Below are 15 crystals of three elements. For each, the table gives elastic constant C13, shear modulus, elastic constant C12 and elastic constant C44 as calculated with MACE-MPA-0 in MACE 0.3.16.

| crystal | structure | C13 (GPa) | shear modulus (GPa) | C12 (GPa) | C44 (GPa) |
|---|---|---|---|---|---|
| MgSnO3 | R-3 | 83 | 74.69 | 117 | 66.8 |
| Ir3RuO8 | R-3 | 185 | 118.51 | 184 | 117.0 |
| Fe3Ni3Pt2 | P4mm | 160 | 83.85 | 168 | 115.7 |
| Fe3Co2Pd | P-3m1 | 112 | 67.49 | 142 | 61.5 |
| LuSc3O6 | R3 | 98 | 82.17 | 136 | 84.8 |
| Ga3AsP2 | I-4m2 | 58 | 41.86 | 37 | 52.1 |
| LiAgO | P4/mmm | 24 | 42.82 | 22 | 27.5 |
| NdAuPb | P6_3mc | 40 | 33.97 | 71 | 41.1 |
| CrFeO3 | R32 | 68 | 64.07 | 65 | 65.3 |
| TaSi3Ge4 | P-4m2 | 60 | 23.99 | 35 | 30.5 |
| Co8Si7Ge | R3 | 159 | 125.32 | 162 | 122.6 |
| Mg4ZnO5 | I4/mmm | 102 | 100.62 | 56 | 120.8 |
| Li2SnN2 | P-3m1 | 47 | 68.76 | 81 | 73.0 |
| Mn3Ni2Pd2 | R3m | 82 | 74.65 | 84 | 68.9 |
| Fe5Co2Pd3 | P4/mmm | 154 | 62.58 | 81 | 100.0 |

For elastic constant C12, the top value is 184 GPa, for Ir3RuO8. The bottom value is 22 GPa, for LiAgO. The elastic constant C12 follows the elastic constant C13 in most cases. A higher elastic constant C13 tends to mean a higher elastic constant C12. An example that breaks the trend is Mg4ZnO5, whose elastic constant C13 of 102 GPa is higher than the 47 GPa of Li2SnN2, but whose elastic constant C12 of 56 GPa is lower than the 81 GPa of Li2SnN2.